Below are volume per atom and formation energy of 8 crystals of space group Pmm2. None of the values is measured. They were computed in SIESTA with WC. Mean atomic mass comes from the chemical formula, not from the calculations.

| crystal | volume per atom (Å³) | formation energy (eV/atom) | mean atomic mass (u) |
|---|---|---|---|
| InAgAu2 | 18.31 | -0.1356 | 154.2 |
| Cd4TeSe3 | 29.79 | -0.4823 | 101.8 |
| ZnAg6Si | 16.26 | 0.0350 | 92.6 |
| GaIn3As4 | 27.31 | -0.2320 | 89.2 |
| BaCrTeS | 27.82 | -1.1288 | 87.2 |
| ZrTiSiGe | 16.71 | -0.5806 | 60.0 |
| WMoO6 | 14.03 | -2.0789 | 47.0 |
| Ca2Zn2SO3 | 13.71 | -1.8981 | 36.4 |

At the top of the formation energy range is ZnAg6Si, with 0.0350 eV/atom. At the bottom is WMoO6, with -2.0789 eV/atom. The formation energy and the mean atomic mass tend to rise together. Crystals with a higher formation energy mostly have a higher mean atomic mass. Not every pair fits. For ZnAg6Si, the formation energy is 0.0350 eV/atom, higher than the -0.1356 eV/atom of InAgAu2. Its mean atomic mass of 92.6 u is lower than the 154.2 u of InAgAu2. Not all of these crystals are known to be makeable. The calculations do not settle this. Some exist only on paper.